All 9 crystals that contain niobium in the table were run with r2SCAN in VASP 6.6.1, and the columns give volume per atom, refractive index at 193 nm and formation energy.

| crystal | volume per atom (Å³) | refractive index at 193 nm | formation energy (eV/atom) |
|---|---|---|---|
| NbSnPb2O6 (P4/mmm) | 13.631 | 2.4 | -1.8806 |
| CaNbVO6 (Cm) | 12.999 | 2.0 | -2.9900 |
| TaNbAl2O8 (P2) | 10.040 | 1.9 | -3.1904 |
| SrNbO3 (R-3c) | 13.120 | 1.9 | -3.1447 |
| Nb3Si (Pm-3n) | 16.840 | 1.9 | -0.4069 |
| Zr2TiNbN2 (Amm2) | 14.520 | 1.8 | -1.3229 |
| NbPt (CsCl type) | 16.901 | 1.7 | -0.3113 |
| NbCo2Ag (Heusler) | 13.444 | 1.0 | 0.2633 |
| Nb2Ni5Pd5 (Pmmm) | 13.495 | 1.0 | -0.2042 |

- Mostly, the crystals with a higher refractive index at 193 nm show a lower formation energy.
- Compare NbSnPb2O6 with TaNbAl2O8: NbSnPb2O6 has the higher refractive index at 193 nm, 2.4 against 1.9, while its formation energy of -1.8806 eV/atom is higher than the -3.1904 eV/atom of TaNbAl2O8.
- For the 4 entries that contain oxygen, the mean refractive index at 193 nm comes to 2.0. The remaining crystals average 1.5.